Change in volume per atom and distance to the site's neighbours of lanthanum-doped crystals

The table lists the change in volume per atom and distance to the site's neighbours of 10 lanthanum-doped crystals, calculated with PET-OMAD-S in UPET.

| crystal | crystal structure | defect | change in volume (%) | mean distance to neighbours (Å) |
|---|---|---|---|---|
| ZrO2 | P4_2/nmc | La-doped, cell of 24 atoms | 4.888 | 2.397 |
| MgZn3O4 | Amm2 | La-doped, cell of 32 atoms | 4.273 | 2.304 |
| Y2PN | R-3m | La-doped, cell of 28 atoms | 1.841 | 2.702 |
| YSb | rock salt | La-doped, cell of 32 atoms | 1.182 | 3.125 |
| YSi2 | I4_1/amd | La-doped, cell of 30 atoms | 1.080 | 3.094 |
| Y5Si3 | P6_3/mcm | La-doped, cell of 32 atoms | 0.923 | 3.104 |
| CaIn2 | P6_3/mmc | La-doped, cell of 36 atoms | 0.463 | 3.493 |
| Sr5Ca3 | I4/mmm | La-doped, cell of 32 atoms | -0.663 | 4.024 |
| BaB6 | Pm-3m | La-doped, cell of 56 atoms | -1.343 | 3.102 |
| BaSrSi4 | P2/m | La-doped, cell of 24 atoms | -2.917 | 3.122 |

The change in volume per atom tends to fall as the distance to the site's neighbours rises. An exception: La-doped YSb, with a larger distance to the site's neighbours than La-doped BaB6 (3.125 Å against 3.102 Å), has a change in volume per atom of 1.182 %, which is larger than the -1.343 % of La-doped BaB6.